**Crystals of space group P-3m1: formation energy, volume per atom and density**

Below are formation energy, volume per atom and density of 17 crystals of space group P-3m1, all computed with SevenNet-l3i5 in SevenNet.

```
crystal     formation energy (eV/atom)  volume per atom (Å³)  density (g/cm³)
Cr3NiBi4                        0.2747                 22.98            9.491
Ru5Mo                           0.0447                 14.32           11.623
Ti3Ni2                         -0.1787                 15.61            5.552
MnNiAs2                        -0.2707                 15.27            7.161
CaAl2C2                        -0.2833                 13.24            2.962
TiAl4C4                        -0.2835                 11.29            3.330
SrCu2Sb2                       -0.3181                 25.44            5.982
MnCdSe2                        -0.4315                 22.30            6.056
Al3CoNi2                       -0.6689                 11.89            5.990
ZnSn2O3                        -0.9059                 14.01            6.928
Ca2ZrVS6                       -1.3412                 23.18            2.970
Sr2ZrVS6                       -1.4593                 23.52            3.599
Cd2HgF6                        -1.9750                 14.23            6.994
Ba3HfSn2O9                     -2.5993                 14.72            7.310
Ba3HfTi2O9                     -3.1769                 13.68            6.717
LuYAl2O6                       -3.2765                 11.75            5.849
Ce2ZrO6                        -3.3811                 12.84            6.718
```

The formation energy does not follow the density in any clear way. Density ranges from 2.962 g/cm³ for CaAl2C2 to 11.623 g/cm³ for Ru5Mo.